For 7 crystals with the cubic perovskite structure that contain oxygen, lattice parameter a and density were calculated with PBEsol+D3(BJ)+ATM, using GPAW 26.7.0. The table gives the results. The formula alone gives the mean atomic mass. It is not an output of the calculations.

```
crystal,a (Å),mean atomic mass (u),density (g/cm³)
PbZrO3,4.112,69.28,8.27
BaTaO3,4.058,73.26,9.11
HfPbO3,4.105,86.74,10.41
SrNbO3,3.991,45.70,5.97
KAlO3,3.791,22.82,3.48
BaPbO3,4.249,78.51,8.49
SrFeO3,3.776,38.29,5.90
```

4.249 Å for BaPbO3 is the largest lattice parameter a listed. The smallest is 3.776 Å, for SrFeO3. Mostly, the lattice parameter a is larger in crystals whose mean atomic mass is higher. Against the trend, BaTaO3 has a higher mean atomic mass than PbZrO3, 73.26 u against 69.28 u, and a lattice parameter a that is smaller, 4.058 Å against 4.112 Å. Split the table into the 3 crystals that contain lead and the rest. The mean lattice parameter a is 4.155 Å in the first group and 3.904 Å in the second.